## Maximum zone-centre phonon frequency without LO shift and Poisson's ratio across crystals that contain sodium, as calculated

The table below lists the maximum zone-centre phonon frequency without LO shift and Poisson's ratio of 16 crystals that contain sodium, all calculated with MACE-MPA-0 in MACE 0.3.16.

```
crystal,structure,"max. phonon at Γ, no LO shift (cm⁻¹)",Poisson's ratio
NaSrTa2O6,Cmmm,685,0.280
Na2HgSiO4,C222_1,826,0.357
Ba4NaBi3O,I4/mcm,281,0.247
Na3SbO4,P-43n,716,0.329
CsNaNb2O6,P4/mmm,783,0.255
Na6SbAsO8,P23,748,0.360
Na2TeO4,Cmcm,772,0.295
NaLiTa2S6,Cmmm,402,0.290
NaSrGa6,P4/mmm,220,0.277
NaLaTi2O6,Fm-3m,855,0.271
Na3Y2ScO6,C2/m,484,0.242
CsNa2Bi,Heusler,108,0.288
NaIn2,I4/mmm,132,0.326
NaLiMn2O4,P2/m,562,0.260
NaRu2BiO6,P4/mmm,714,0.372
NaScPBr,R3m,288,0.264
```

No other crystal in the table reaches the Poisson's ratio of NaRu2BiO6, 0.372, and none falls below that of Na3Y2ScO6, 0.242. No clear link between Poisson's ratio and maximum zone-centre phonon frequency without LO shift emerges from these rows.